This table gives calculated values, not measured ones: the band gap on the k-point mesh and maximum atomic spin moment of 8 crystals of four elements, obtained with r2SCAN in VASP. Before these calculations, we relax all crystal structures with PBE+U. Gaps under 0.1 eV are given as zero. We take the mean atomic mass from the formula, not from the calculations.

```
crystal      structure  gap on the k-point mesh (eV)  mean atomic mass (u)  max. spin moment of an atom (μB)
Ba4Mg3CoF16         Cm                           1.8                    41                              2.77
BaLa2FeO5       P4/mbm                           1.4                    61                              3.57
CsNiGeO4          P6_3                           1.3                    47                              1.97
Rb6FeNiO5           Cm                           1.2                    54                              3.45
LaMnSO6           C2/c                           0.7                    36                              3.72
Sr2MnAs2O9        C2/c                           0.6                    37                              2.88
Ta2CdFeO7         Ima2                           0.3                    58                              3.65
VTlFeF6           Imma                           0.1                    47                              3.76
```

Crystals with a larger band gap on the k-point mesh mostly have a smaller maximum atomic spin moment. BaLa2FeO5 departs from this tendency: its band gap on the k-point mesh is larger than that of Sr2MnAs2O9 (1.4 eV against 0.6 eV), yet its maximum atomic spin moment is larger (3.57 μB against 2.88 μB). The band gap on the k-point mesh ranges from 0.1 eV for VTlFeF6 to 1.8 eV for Ba4Mg3CoF16.

Whether each of these crystals can actually be made lies outside what such calculations show, and some exist only on paper.